**Mean nearest-neighbour distance, density and formation energy for a set of crystals of two elements**

Using MACE at the MACE-MPA-0 level, we obtained the mean nearest-neighbour distance, density and formation energy of 9 crystals of two elements, as listed below. Mean atomic masses were taken from the formulas and are not results of the calculations.

```
crystal              mean atomic mass (u)  mean nearest-neighbour distance (Å)  density (g/cm³)  formation energy (eV/atom)
Ga3O4 (Fd-3m)                          39                               2.0446            5.730                       −1.79
Si11Pb (P3m1)                          43                               2.3913            3.264                        0.12
NaAg2 (cubic Laves)                    80                               3.0223            6.005                       −0.11
CdCo (P6/mmm)                          86                               2.6275            8.075                        0.32
NbW (P4/nmm)                          138                               2.7930           13.444                       −0.02
Gd2In (P6_3/mmc)                      143                               3.2228            8.213                       −0.38
GaPb2 (I4/mmm)                        161                               3.2163            9.696                        0.05
Pt2Mo (I4/mmm)                        162                               2.7381           16.882                       −0.25
W7Mo (Im-3m)                          173                               2.7473           17.982                        0.00
```

For these crystals, knowing the formation energy gives little indication of the mean nearest-neighbour distance. CdCo shows the highest formation energy in the set, 0.32 eV/atom, and Ga3O4 the lowest, −1.79 eV/atom.